Calculations with SevenNet-l3i5 in SevenNet 0.13.0 yield the lattice parameter a, bulk modulus and formation energy for 12 crystals of space group P4/mmm that contain lead. These values make up the table. The formula alone fixes the mean atomic mass listed in the table.

| crystal | a (Å) | bulk modulus (GPa) | mean atomic mass (u) | formation energy (eV/atom) |
|---|---|---|---|---|
| TiSiPb2O6 | 5.40 | 195.84 | 58.63 | −2.0675 |
| BaHf2PbO6 | 4.18 | 160.14 | 79.75 | −2.9592 |
| Zr2SnPbO6 | 4.20 | 152.78 | 60.44 | −2.3207 |
| BaZr2PbO6 | 4.24 | 149.21 | 62.30 | −2.8004 |
| ZrSn2PbO6 | 5.99 | 139.05 | 63.18 | −1.4664 |
| BaSrPb2O6 | 4.32 | 106.65 | 73.53 | −1.6471 |
| Pb2SeS | 4.32 | 49.05 | 131.36 | −0.5458 |
| Y6SnPb | 4.91 | 46.19 | 107.42 | −0.3537 |
| SnPb3Te3S | 4.53 | 38.88 | 144.40 | −0.3866 |
| SnPbTe2 | 4.59 | 38.39 | 145.28 | −0.3526 |
| CaSnPb2 | 4.91 | 37.47 | 143.30 | −0.3310 |
| CsPbIF2 | 5.08 | 25.39 | 101.00 | −1.9682 |

The mean atomic mass mostly falls as the bulk modulus rises. Compare SnPb3Te3S with CsPbIF2. The bulk modulus is 38.88 GPa for SnPb3Te3S and 25.39 GPa for CsPbIF2. The mean atomic mass, however, is 144.40 u for SnPb3Te3S and 101.00 u for CsPbIF2, so it is higher for SnPb3Te3S. The bulk modulus is highest for TiSiPb2O6 (195.84 GPa). It is lowest for CsPbIF2 (25.39 GPa).